### Screening of crystals of space group R-3m: elastic constant C13, bulk modulus and elastic constant C33

For each of 9 crystals of space group R-3m, the elastic constant C13, bulk modulus and elastic constant C33 given in the table were obtained from PET-OMat-S calculations carried out with UPET 0.3.1.

| crystal | C13 (GPa) | bulk modulus (GPa) | C33 (GPa) |
|---|---|---|---|
| TlBiTe2 | 20.8 | 27.1 | 35.3 |
| SnSb2Te2Se2 | 37.1 | 47.2 | 69.0 |
| Y4MgScRu2 | 61.1 | 68.9 | 85.8 |
| GeB4 | 22.2 | 134.4 | 306.4 |
| Y3In2N5 | 77.3 | 152.1 | 292.4 |
| Sc4GaN5 | 89.7 | 197.5 | 400.6 |
| Sc3AlN4 | 87.9 | 202.3 | 439.9 |
| ZrNb6N7 | 224.0 | 261.5 | 332.9 |
| HfNb6N7 | 227.8 | 267.0 | 338.0 |

The bulk modulus ranges from 27.1 GPa for TlBiTe2 to 267.0 GPa for HfNb6N7. The data suggest a general tendency: where the elastic constant C13 is higher, the bulk modulus is usually higher too. One departure from the trend concerns SnSb2Te2Se2 and GeB4. With 37.1 GPa against 22.2 GPa, SnSb2Te2Se2 has the higher elastic constant C13, but its bulk modulus (47.2 GPa) is lower than that of GeB4 (134.4 GPa). Taking separately the 5 crystals that contain nitrogen, one finds a mean bulk modulus of 216.1 GPa for them and of 69.4 GPa for the rest.